Density, volume per atom and refractive index of crystals that contain titanium

The density, volume per atom and refractive index given here for 8 crystals that contain titanium are calculated values, obtained with PBEsol in the unnamed code. Unlike the other columns, the mean atomic mass is derived directly from the formula rather than calculated.

```
crystal           structure  density (g/cm³)  volume per atom (Å³)  long-wavelength refractive index  mean atomic mass (u)
TiO2                 rutile            4.281                  10.3                              2.81                  26.6
Ti3SnO8                Immm            5.000                  10.8                              2.61                  32.5
TiSnO4               I4_1md            5.658                  11.3                              2.45                  38.4
TiSn3O8                Immm            6.276                  11.7                              2.29                  44.3
SrTiO3     cubic perovskite            5.172                  11.8                              2.51                  36.7
TiSnO3                 P4mm            5.500                  13.0                              2.65                  42.9
Ba2TiSnO6             Fm-3m            6.742                  13.2                              2.31                  53.7
Ba2HfTiO6             Fm-3m            7.405                  13.4                              2.36                  59.7
```

Values of volume per atom extend from 10.3 Å³, calculated for TiO2, up to 13.4 Å³, calculated for Ba2HfTiO6. A general tendency is observed for the volume per atom and the mean atomic mass to rise together. An exception is formed by SrTiO3 and TiSnO4: SrTiO3 has the larger volume per atom (11.8 Å³ against 11.3 Å³), yet its mean atomic mass is lower (36.7 u against 38.4 u).